Overview of volume per atom, Poisson's ratio, elastic constant C44 and elastic constant C12 in crystals of space group I4/mmm that contain oxygen

This table collects calculated volume per atom, Poisson's ratio, elastic constant C44 and elastic constant C12 for 6 crystals of space group I4/mmm that contain oxygen, obtained with r2SCAN in VASP 6.6.1.

```
crystal,volume per atom (Å³),Poisson's ratio,C44 (GPa),C12 (GPa)
InO,18.302,0.3729,23.6,110
Bi2SeO2,18.663,0.3606,8.9,76
Bi2TeO2,20.381,0.3086,23.2,68
Ca4P2O,21.756,0.2083,43.5,21
Ca4As2O,22.751,0.2058,41.5,22
Ca4Bi2O,26.552,0.2222,28.4,24
```

The highest Poisson's ratio in the table belongs to InO (0.3729), the lowest to Ca4As2O (0.2058). As a tendency, the elastic constant C12 grows with the Poisson's ratio across these crystals. The tendency does not hold for Ca4P2O and Ca4As2O. With 0.2083 against 0.2058, Ca4P2O leads in Poisson's ratio, while its elastic constant C12 of 21 GPa is lower than the 22 GPa of Ca4As2O. The mean Poisson's ratio is 0.2121 among the 3 crystals that contain calcium and 0.3474 among the others.